### Effective hole mass and effective electron mass across crystals of three elements, as calculated

Each of the 13 crystals of three elements in this table has its effective hole mass and effective electron mass from an LDA calculation run in VASP 6.6.1. These calculations start from structures that had already been relaxed with PBE+D3(BJ).

```
crystal    structure  hole mass (mₑ)  electron mass (mₑ)
Ir2Br3Cl3         Pm             2.6                 1.2
SnSb2O6           R3             2.3                 1.3
Si2SeS3           Cm             1.5                 0.9
ZnSnO2        P2_1/m             1.4                 0.4
MgSnO2        P2_1/m             1.1                 0.6
CdSnO2        P2_1/m             0.9                 0.4
ZrHf2S6        P-3m1             0.6                 0.6
B2PN            Pmm2             0.5                 0.6
SnSeS         P2_1/m             0.5                 0.3
PtSnS4          P2/m             0.5                 0.4
Hf3TeS5           R3             0.4                 0.5
ScInSe3         P3m1             0.4                 0.2
Ga2SeS         P-6m2             0.3                 0.1
```

As a rule, though not without exceptions, the effective electron mass is larger where the effective hole mass is larger. The rule does not hold for every pair. ZnSnO2 has a larger effective hole mass than B2PN (1.4 mₑ against 0.5 mₑ), yet a smaller effective electron mass (0.4 mₑ against 0.6 mₑ).